Computed volume per atom and band gap in a set of crystals of space group R-3m that contain selenium

This table holds calculated volume per atom and band gap for 10 crystals of space group R-3m that contain selenium. The method was PBEsol, and the program SIESTA 5.4.2.

| crystal | volume per atom (Å³) | band gap (eV) |
|---|---|---|
| Sr2TeSe | 32.75 | 1.89 |
| Pb2TeSe | 31.35 | 0.55 |
| Ca2TeSe | 28.14 | 1.54 |
| GeSb2Te2Se2 | 27.08 | 0.00 |
| Sn2SeS | 25.49 | 0.00 |
| Mg2TeSe | 23.37 | 0.48 |
| NaAsSe2 | 22.95 | 0.76 |
| Cd4SnSe3S2 | 22.15 | 0.00 |
| Ge4SnSe3S2 | 22.03 | 0.00 |
| Cd7Se5S2 | 21.84 | 0.00 |

- Along Mg2TeSe 0.48 eV, Ca2TeSe 1.54 eV, Sr2TeSe 1.89 eV, where a single element moves down its group, the band gap increases from each member to the next.
- A larger band gap mostly goes together with a larger volume per atom in this table.
- Against the tendency, NaAsSe2 shows a larger band gap than GeSb2Te2Se2 (0.76 eV against 0.00 eV) together with a smaller volume per atom (22.95 Å³ against 27.08 Å³).
- The 4 crystals that contain sulfur have a mean band gap of 0.00 eV. The others have a mean of 0.87 eV.